Table of crystals of space group P3m1 that contain antimony with their lattice parameter a and minimum optical phonon frequency

The table lists the lattice parameter a and minimum optical phonon frequency of 7 crystals of space group P3m1 that contain antimony, calculated with SevenNet-l3i5 in SevenNet. The formula alone fixes the mean atomic mass, so this column does not depend on the calculations.

```
crystal       a (Å)  min. optical phonon at Γ (cm⁻¹)  mean atomic mass (u)
GaBSbAs      3.3203                             57.1                 69.30
GaIn2SbN2    3.3682                             18.8                 74.86
Al2Sb4As3P3  3.9048                            -28.5                 71.56
AlCo2Ag2Sb   4.0453                             76.0                 80.39
AgSbTeSe     4.2208                             38.6                109.05
AuPdSnSb     4.2782                             39.1                135.97
YbMg2BiSb    4.7264                             52.4                110.48
```

Knowing the minimum optical phonon frequency of a crystal in this table tells us little about its mean atomic mass. Of all entries, AlCo2Ag2Sb has the highest minimum optical phonon frequency, at 76.0 cm⁻¹, and Al2Sb4As3P3 the lowest minimum optical phonon frequency, at -28.5 cm⁻¹. Although the minimum optical phonon frequency of AgSbTeSe (38.6 cm⁻¹) almost equals that of AuPdSnSb (39.1 cm⁻¹), their mean atomic masses differ clearly: 109.05 u against 135.97 u.

In this table, a negative phonon frequency stands for an imaginary frequency. An imaginary frequency means that the structure is not stable in this form. Calculations of this kind do not show whether all of these crystals can be made, and some of them exist only on paper.